Computed values of defect formation energy, maximum shift of a host atom and outward shift of the neighbours for tin vacancies

Listed below are the calculated defect formation energy, maximum shift of a host atom and outward shift of the neighbours of 10 tin vacancies. All values come from PBEsol calculations carried out in VASP.

```
crystal     crystal structure                                                               defect  defect formation energy (eV)  max. shift of a host atom (Å)  mean outward shift of neighbours (Å)
Mg2SiSnAs4                 C2  Sn vacancy, −3% biaxial strain in the (110) plane, cell of 31 atoms                          3.39                          0.817                                 -0.56
Si5Sn3                   P3m1                          Sn vacancy (next to 4 Sn), cell of 31 atoms                         -0.38                          0.582                                 -0.56
YAuSn                  P6_3mc                                         Sn vacancy, cell of 35 atoms                          2.99                          0.407                                 -0.12
Sn2PbTe2Se               P3m1                          Sn vacancy (next to 6 Te), cell of 23 atoms                          1.05                          0.229                                 -0.07
SnSe                rock salt                                         Sn vacancy, cell of 31 atoms                          0.00                          0.065                                  0.02
Si2GeSn3N8               Imm2                           Sn vacancy (6-fold site), cell of 27 atoms                          6.86                          0.115                                  0.05
Zn2GeSnO6                  R3                                         Sn vacancy, cell of 39 atoms                          9.33                          0.475                                  0.13
Li2SnN2                 P-3m1                                         Sn vacancy, cell of 44 atoms                          6.94                          0.258                                  0.15
HfGeSn2O8                Immm                                         Sn vacancy, cell of 23 atoms                         11.41                          0.559                                  0.16
LiAlSn2O6                  R3                           Sn vacancy (site 1 of 2), cell of 39 atoms                          9.96                          0.574                                  0.19
```

Crystals with a larger outward shift of the neighbours tend to have a higher defect formation energy as well. The tendency does not hold for every pair. For the Sn vacancy in SnSe, the outward shift of the neighbours is larger than for the Sn vacancy in Mg2SiSnAs4 (0.02 Å and -0.56 Å), but the defect formation energy is lower (0.00 eV and 3.39 eV). For the 3 crystals that contain silicon, the outward shift of the neighbours averages -0.36 Å. The other crystals average 0.07 Å. Only neutral defects are treated here, and the energies assume that atoms are exchanged with the pure elements.